# Crystals of space group P-6: density and volume per atom

For 20 crystals of space group P-6, the density and volume per atom were calculated with r2SCAN, using VASP 6.6.1, and are given below.

| crystal | density (g/cm³) | volume per atom (Å³) |
|---|---|---|
| Ta2Nb2VMoN6 | 9.803 | 10.992 |
| Ta2NbV3N6 | 9.120 | 10.495 |
| Y3Al3Ni2Pd | 5.658 | 18.635 |
| ZrTa2Nb2MoN6 | 9.771 | 11.598 |
| Ca3Ag3AsP2 | 5.243 | 20.437 |
| Ca3Ag3As2P | 5.507 | 20.929 |
| Ta4NbVN6 | 11.861 | 11.103 |
| ZrMoN2 | 7.601 | 11.752 |
| Ge3Sn3N8 | 5.678 | 14.332 |
| La3Ag3Si2Ge | 6.951 | 23.071 |
| Mg4AsBr4Cl | 3.173 | 27.593 |
| LaYCl6 | 3.608 | 25.346 |
| ZrWN2 | 10.694 | 11.765 |
| Ta2WN3 | 14.457 | 11.252 |
| Hf3Ge3N8 | 7.042 | 14.576 |
| TiTa2Nb2MoN6 | 9.643 | 11.129 |
| HfMoN2 | 10.916 | 11.502 |
| Zr3Si3N8 | 4.095 | 13.614 |
| Zr2Pd12Si3Ge | 9.862 | 15.120 |
| ZrCrN2 | 6.563 | 10.832 |

The highest density in the table, 14.457 g/cm³, was found for Ta2WN3. The lowest, 3.173 g/cm³, was found for Mg4AsBr4Cl. Where the density was higher, the volume per atom was usually smaller. One counterexample was ZrWN2, whose density of 10.694 g/cm³ was higher than that of ZrCrN2, at 6.563 g/cm³. Its volume per atom, 11.765 Å³, was nevertheless larger than the 10.832 Å³ found for ZrCrN2. Although ZrWN2 had the larger volume per atom, it was the denser of the two, because its atoms were heavier on average (75.8 u against 42.8 u for ZrCrN2). In the comparison of La3Ag3Si2Ge with Zr3Si3N8, the tendency was broken as well. The density of La3Ag3Si2Ge was higher than that of Zr3Si3N8 (6.951 g/cm³ against 4.095 g/cm³), but its volume per atom was larger (23.071 Å³ against 13.614 Å³). The higher density of La3Ag3Si2Ge came from the mass of its atoms, which averaged 96.6 u against 33.6 u for Zr3Si3N8. This outweighed its larger volume per atom. Splitting the table into the 6 crystals that contain tantalum and the rest gave mean densities of 10.776 g/cm³ and 6.614 g/cm³. For ZrCrN2 6.563 g/cm³, ZrMoN2 7.601 g/cm³, ZrWN2 10.694 g/cm³, where only one element moved down its group, the density increased step by step. A pair with nearly equal density was La3Ag3Si2Ge, at 6.951 g/cm³, and Hf3Ge3N8, at 7.042 g/cm³. The volume per atom was 23.071 Å³ for the first and 14.576 Å³ for the second. These calculations did not establish that all of the crystals can be made. Some of them have been described only on paper.